**Crystals that contain cadmium: band gap and volume per atom**

The table lists the band gap and volume per atom of 8 crystals that contain cadmium, calculated with WC in Quantum ESPRESSO. Unlike the other columns, the mean atomic mass is not calculated but taken from the formula.

\begin{tabular}{lrrr}
\hline
crystal & band gap (eV) & mean atomic mass (u) & volume per atom (Å³) \\
\hline
CdO (rock salt) & 0.0 & 64.20 & 13.045 \\
CaCd3F8 (Pm-3m) & 3.5 & 44.11 & 13.153 \\
CaCdF4 (P4/mmm) & 4.1 & 38.08 & 13.211 \\
MgIn4CdO8 (F-43m) & 1.4 & 51.71 & 13.315 \\
CdHgS2 (P4/mmm) & 0.0 & 94.28 & 20.142 \\
Mg2CdSb2 (P-3m1) & 0.0 & 80.91 & 26.303 \\
ZnCdTeSe (P3m1) & 0.6 & 96.09 & 28.095 \\
Cd2HgTe2S (Imm2) & 0.0 & 118.78 & 31.234 \\
\hline
\end{tabular}

Of all the crystals listed, Cd2HgTe2S has the largest volume per atom (31.234 Å³) and CdO the smallest (13.045 Å³). On the whole, the mean atomic mass is higher where the volume per atom is larger. The tendency does not hold for CaCdF4 and CdO: CaCdF4 has the larger volume per atom, 13.211 Å³ against 13.045 Å³, but a lower mean atomic mass, 38.08 u against 64.20 u.